**Surface energy and mean nearest-neighbour distance of films with (010) faces**

The following data cover 12 films with (010) faces. For each crystal they give the surface energy and mean nearest-neighbour distance, calculated with PET-OMat-S in UPET.

| crystal | crystal structure | film | surface energy (J/m²) | mean nearest-neighbour distance (Å) |
|---|---|---|---|---|
| ScInN2(010) | Pmc2_1 | 12.2 Å | 1.3 | 2.10 |
| WMo(010) | Cmmm | 8.9 Å | 3.0 | 2.67 |
| Cu2GeS3(010) | Cc | 5.6 Å | 0.4 | 2.24 |
| TaNbVC3(010) | Imm2 | 4.4 Å | 1.3 | 2.11 |
| HfTiSi2(010) | Pmc2_1 | 10.2 Å | 2.2 | 2.52 |
| TaW3(010) | Cmmm | 6.8 Å | 3.0 | 2.73 |
| PtSi(010) | Pnma | 9.0 Å | 1.4 | 2.40 |
| Zn3HgS4(010) | Cm | 7.9 Å | 0.3 | 2.33 |
| MgZnCd2Te4(010) | Cm | 4.6 Å | 0.2 | 2.70 |
| NiSi(010) | Pmmn | 14.6 Å | 1.7 | 2.33 |
| Li4BrCl3(010) | C2/m | 7.3 Å | 0.2 | 2.37 |
| CaSb2(010) | P2_1/m | 4.3 Å | 0.4 | 2.96 |

The surface energy and the mean nearest-neighbour distance do not appear to be related in any clear way in these data.